Sheets that contain sulfur and their calculated band gap, electron affinity and ionisation energy

We consider 9 sheets that contain sulfur. Their band gap, electron affinity and ionisation energy, given in the table, are results of PBE0@PBE calculations carried out in GPAW 26.7.0. The geometries were not optimized anew: they had been relaxed beforehand with rev-vdW-DF2.

```
crystal,form,band gap (eV),electron affinity (eV),ionisation energy (eV)
WMoS4,single layer,3.00,3.39,6.4
SnPS3,2 layers,2.87,3.54,6.4
PtSnS4,single layer,2.75,4.34,7.1
WS2,2 layers,2.64,3.30,5.9
GeS,4 layers,2.56,3.01,5.6
W2SeS3,2 layers,2.49,3.01,5.5
MoS2,3 layers,2.31,3.63,5.9
ZrSeS,2 layers,2.18,4.46,6.6
GeSnSeS,2 layers,1.91,3.31,5.2
```

The highest ionisation energy in the table belongs to PtSnS4 (7.1 eV), the lowest to GeSnSeS (5.2 eV). On the whole, crystals with a higher ionisation energy also have a larger electron affinity. One exception is WMoS4. Its ionisation energy of 6.4 eV exceeds the 5.9 eV of MoS2, while its electron affinity, at 3.39 eV, is smaller than that of MoS2, at 3.63 eV.